Mean nearest-neighbour distance and density for a set of crystals of space group P4/mmm

We consider here 14 crystals of space group P4/mmm, whose mean nearest-neighbour distance and density were computed with r2SCAN in VASP and are listed in the table that follows.

| crystal | mean nearest-neighbour distance (Å) | density (g/cm³) |
|---|---|---|
| GaPt5P | 2.53 | 16.895 |
| ZrTaGe2 | 2.66 | 9.110 |
| PbSb | 3.13 | 8.700 |
| ScPb2PO6 | 2.02 | 8.067 |
| Lu2YAlN | 2.52 | 7.812 |
| RbLiTa2O6 | 2.16 | 7.208 |
| ThScAs2 | 2.90 | 7.168 |
| ZrTi | 3.05 | 5.688 |
| BaNbPO2 | 2.34 | 5.630 |
| CsLaP2O7 | 1.90 | 5.440 |
| Ba2SO | 3.03 | 4.792 |
| KFeF3 | 2.21 | 3.688 |
| Ca6SiGeO2 | 2.55 | 2.964 |
| K4SeS | 3.25 | 2.067 |

Within this table, the mean nearest-neighbour distance and the density show no clear relation to one another. GaPt5P and Ca6SiGeO2 have almost the same mean nearest-neighbour distance (2.53 Å and 2.55 Å), but clearly different densities: 16.895 g/cm³ and 2.964 g/cm³.